**Calculated mean nearest-neighbour distance and density for crystals that contain indium**

Listed here are 17 crystals that contain indium together with their mean nearest-neighbour distance and density. The values were computed with SevenNet-0 in SevenNet. The mean atomic mass in the table is not a result of the calculations. It follows directly from the chemical formula.

<table>
<tr><th>crystal</th><th>mean atomic mass (u)</th><th>mean nearest-neighbour distance (Å)</th><th>density (g/cm³)</th></tr>
<tr><td>YInMoGeS8 (I-4m2)</td><td>52.4</td><td>2.3155</td><td>3.46</td></tr>
<tr><td>Mg3ScAl3In2O12 (Cm)</td><td>29.5</td><td>1.9563</td><td>4.30</td></tr>
<tr><td>AlGaInAs3 (Cm)</td><td>72.7</td><td>2.5125</td><td>4.73</td></tr>
<tr><td>In2AsP (P-4m2)</td><td>83.9</td><td>2.6043</td><td>5.02</td></tr>
<tr><td>In2BAs3 (P3m1)</td><td>77.5</td><td>2.4088</td><td>5.42</td></tr>
<tr><td>ScGa2InN4 (P-42m)</td><td>44.4</td><td>2.0335</td><td>5.46</td></tr>
<tr><td>Sc2AlGaInN5 (Cm)</td><td>37.1</td><td>2.1018</td><td>5.58</td></tr>
<tr><td>LaInCu2O4 (C2/m)</td><td>55.6</td><td>1.9463</td><td>5.66</td></tr>
<tr><td>InC (wurtzite)</td><td>63.4</td><td>2.2447</td><td>6.02</td></tr>
<tr><td>In2PTe (R-3m)</td><td>97.1</td><td>2.9016</td><td>6.20</td></tr>
<tr><td>La6InHgC2 (P4/mmm)</td><td>117.3</td><td>2.8316</td><td>6.79</td></tr>
<tr><td>AlGaIn2N4 (Cmmm)</td><td>47.8</td><td>2.1152</td><td>6.86</td></tr>
<tr><td>LaInO3 (Pnma)</td><td>60.3</td><td>2.2327</td><td>6.92</td></tr>
<tr><td>InBiSO2 (I4mm)</td><td>77.6</td><td>2.4017</td><td>7.73</td></tr>
<tr><td>In2Ag (I4/mcm)</td><td>112.5</td><td>2.9748</td><td>7.93</td></tr>
<tr><td>InNi2 (P6_3/mmc)</td><td>77.4</td><td>2.5316</td><td>9.15</td></tr>
<tr><td>InPt3 (Cu3Au type)</td><td>175.0</td><td>2.8662</td><td>17.46</td></tr>
</table>

Among these crystals the mean nearest-neighbour distance is largest for In2Ag (2.9748 Å) and smallest for LaInCu2O4 (1.9463 Å). In general, the mean nearest-neighbour distance is larger where the mean atomic mass is higher. Against the tendency, LaInCu2O4 shows a higher mean atomic mass than Sc2AlGaInN5 (55.6 u against 37.1 u) together with a smaller mean nearest-neighbour distance (1.9463 Å against 2.1018 Å).